## Mean nearest-neighbour distance and energy above the bulk for a set of single layers

For 7 single layers, mean nearest-neighbour distance and energy above the bulk were calculated with VASP 6.6.1 at the PBE+D3(BJ) level, and the results are collected below.

<table>
<tr><th>crystal</th><th>mean nearest-neighbour distance (Å)</th><th>energy above the bulk (J/m²)</th></tr>
<tr><td>WPI</td><td>2.5630</td><td>1.29</td></tr>
<tr><td>IrAsI</td><td>2.5649</td><td>0.83</td></tr>
<tr><td>Mo3SeS5</td><td>2.4136</td><td>0.53</td></tr>
<tr><td>HfPtSe3S</td><td>2.5151</td><td>0.49</td></tr>
<tr><td>ScGaS3</td><td>2.3367</td><td>0.45</td></tr>
<tr><td>VSbC2</td><td>2.0000</td><td>0.44</td></tr>
<tr><td>HfTiN2Cl2</td><td>2.2046</td><td>0.27</td></tr>
</table>

In general, the energy above the bulk is higher where the mean nearest-neighbour distance is larger, with some exceptions. The trend does not hold for IrAsI and WPI. Although IrAsI has the larger mean nearest-neighbour distance (2.5649 Å against 2.5630 Å), its energy above the bulk is lower: 0.83 J/m² against 1.29 J/m². The largest mean nearest-neighbour distance in the table belongs to IrAsI, at 2.5649 Å, and the smallest to VSbC2, at 2.0000 Å. Similar mean nearest-neighbour distances do not mean similar energies above the bulk, as WPI and IrAsI show with 2.5630 Å and 2.5649 Å against 1.29 J/m² and 0.83 J/m².